### Table of effective electron mass, electronic permittivity and maximum zone-centre phonon frequency without LO shift for crystals of space group R-3m

The following table reports calculated effective electron mass, electronic permittivity and maximum zone-centre phonon frequency without LO shift for 11 crystals of space group R-3m. The calculations were made with LDA, and VASP was used throughout.

| crystal | electron mass (mₑ) | electronic relative permittivity | max. phonon at Γ, no LO shift (cm⁻¹) |
|---|---|---|---|
| LiBiF4 | 1.3 | 3.0 | 458.2 |
| AgBiF4 | 0.8 | 3.6 | 419.5 |
| RbLaO2 | 0.6 | 3.9 | 420.9 |
| Na2CdSe2O6 | 0.6 | 3.3 | 827.7 |
| Cs2CdSe2O6 | 0.6 | 3.5 | 794.1 |
| NaLaO2 | 0.5 | 3.9 | 424.5 |
| RbYTe2 | 0.4 | 7.1 | 182.0 |
| NaAlO2 | 0.4 | 2.9 | 676.6 |
| CsYTe2 | 0.4 | 7.2 | 180.3 |
| InAlN2 | 0.3 | 7.1 | 623.1 |
| SrCaTe2 | 0.3 | 6.8 | 200.6 |

The values of electronic permittivity lie between 2.9, found for NaAlO2, and 7.2, found for CsYTe2. In general, a higher electronic permittivity is accompanied by a lower maximum zone-centre phonon frequency without LO shift, though the relation is not strict. An exception is found in InAlN2 and AgBiF4. The electronic permittivity of InAlN2 is higher (7.1 against 3.6), but its maximum zone-centre phonon frequency without LO shift, at 623.1 cm⁻¹, is higher than that of AgBiF4, at 419.5 cm⁻¹. A similar electronic permittivity, 7.2 for CsYTe2 and 7.1 for InAlN2, is accompanied here by a distinct difference in maximum zone-centre phonon frequency without LO shift, 180.3 cm⁻¹ as compared with 623.1 cm⁻¹.